## How crystals that contain oxygen differ in maximum atomic spin moment and band gap

The table below lists the maximum atomic spin moment and band gap of 13 crystals that contain oxygen, all calculated with mBJ in VASP. The structures themselves come from an earlier relaxation with PBEsol.

```
crystal,structure,max. spin moment of an atom (μB),band gap (eV)
SrCeAlO4,I4mm,0.84,0.77
FePO3,R3m,4.07,1.71
TiMn2SnO6,R3,4.56,1.75
AlFe2BiO6,R3,4.02,1.90
MgCo2O3,P3m1,2.73,1.90
CuCrO2,C2/m,2.72,1.92
CdFeC2O6,R-3,3.75,2.28
BiFeO3,R3c,3.99,2.35
CdCuGeO4,Pmc2_1,0.77,2.35
K2FeO4,Cmcm,0.94,2.46
NiO,R-3m,1.72,4.47
Na3MnPCO7,P2_1/m,4.59,4.82
NiCO3,R-3c,1.81,5.23
```

As for maximum atomic spin moment and band gap, the table gives no sign that one tracks the other. Although TiMn2SnO6 and Na3MnPCO7 share nearly the same maximum atomic spin moment (4.56 μB and 4.59 μB), they differ clearly in band gap, with 1.75 eV and 4.82 eV.